The unnamed code was used to compute the distance to the site's neighbours, change in volume per atom and density of states near the Fermi level of 16 point defects in crystals that contain molybdenum with HSE06. The table collects the results.

<table>
<tr><th>crystal</th><th>crystal structure</th><th>defect</th><th>mean distance to neighbours (Å)</th><th>change in volume (%)</th><th>DOS within 0.4 eV of the Fermi level (states/eV per atom)</th></tr>
<tr><td>Ga2Mo2C</td><td>P6_3/mmc</td><td>Si-doped, cell of 40 atoms</td><td>2.8467</td><td>-0.578</td><td>0.28</td></tr>
<tr><td>Al2WMo5</td><td>P-4m2</td><td>Mn-doped, cell of 32 atoms</td><td>2.8307</td><td>-1.110</td><td>0.39</td></tr>
<tr><td>Mo3Sn</td><td>Pm-3n</td><td>Pb-doped, cell of 32 atoms</td><td>2.8587</td><td>0.407</td><td>0.46</td></tr>
<tr><td>Mo</td><td>bcc</td><td>Zr-doped, cell of 32 atoms</td><td>2.7832</td><td>1.071</td><td>0.45</td></tr>
<tr><td>BaMoO3</td><td>cubic perovskite</td><td>25% K</td><td>2.8313</td><td>-1.988</td><td>0.29</td></tr>
<tr><td>Nb3Mo13</td><td>Pm-3m</td><td>Ti-doped, cell of 32 atoms</td><td>2.7516</td><td>0.126</td><td>0.42</td></tr>
<tr><td>Mo3Ge</td><td>Pm-3n</td><td>8.33% W</td><td>2.8538</td><td>0.143</td><td>0.40</td></tr>
<tr><td>MoN</td><td>P6_3/mmc</td><td>Sr-doped, cell of 32 atoms</td><td>2.3607</td><td>3.049</td><td>0.28</td></tr>
<tr><td>Mo2C</td><td>P-31m</td><td>B-doped, cell of 27 atoms</td><td>2.1248</td><td>0.609</td><td>0.48</td></tr>
<tr><td>PtMo3</td><td>Pm-3n</td><td>Pd-doped, cell of 32 atoms</td><td>2.7638</td><td>-0.094</td><td>0.78</td></tr>
<tr><td>Nb2AlMo2C3</td><td>P6_3/mmc</td><td>25% W</td><td>2.0763</td><td>0.063</td><td>0.36</td></tr>
<tr><td>MoSi2</td><td>I4/mmm</td><td>Al-doped, cell of 27 atoms</td><td>2.6321</td><td>0.570</td><td>0.16</td></tr>
<tr><td>Al5Mo</td><td>R-3c</td><td>Ta-doped, cell of 48 atoms</td><td>2.7981</td><td>0.628</td><td>0.19</td></tr>
<tr><td>MoP</td><td>WC type</td><td>Sr-doped, cell of 36 atoms</td><td>2.6346</td><td>3.466</td><td>0.32</td></tr>
<tr><td>TaMoN</td><td>P4/nmm</td><td>V-doped, cell of 24 atoms</td><td>2.1843</td><td>-1.188</td><td>0.23</td></tr>
<tr><td>MoP2</td><td>Cmc2_1</td><td>Ru-doped, cell of 36 atoms</td><td>2.4724</td><td>-0.291</td><td>0.11</td></tr>
</table>

The density of states near the Fermi level and the distance to the site's neighbours vary here without a clear connection. Pb-doped Mo3Sn has the largest distance to the site's neighbours in the table, at 2.8587 Å. Nb2AlMo2C3 with 25% W has the smallest, at 2.0763 Å.